### Crystals of space group Fm-3m that contain iodine: lattice parameter a and band gap

Below are the lattice parameter a and band gap of 7 crystals of space group Fm-3m that contain iodine. None of these values is measured: each was calculated with PBE, using Quantum ESPRESSO 7.5.

| crystal | a (Å) | band gap (eV) |
|---|---|---|
| Cs2TeI6 | 12.07 | 1.390 |
| Rb2WI6 | 11.53 | 0.000 |
| K2ReI6 | 11.51 | 0.799 |
| K3MoI6 | 12.29 | 1.442 |
| Rb2TeI6 | 11.92 | 1.303 |
| Na3ScI6 | 11.93 | 2.161 |
| Na2YAuI6 | 12.01 | 1.145 |

Of the crystals in the table, K3MoI6 has the largest lattice parameter a (12.29 Å) and K2ReI6 the smallest lattice parameter a (11.51 Å). On the whole, the band gap is larger where the lattice parameter a is larger. Compare Cs2TeI6 with Na3ScI6: Cs2TeI6 has the larger lattice parameter a (12.07 Å against 11.93 Å) but the smaller band gap (1.390 eV against 2.161 eV).

Calculations with PBE usually give band gaps that are smaller than the measured values.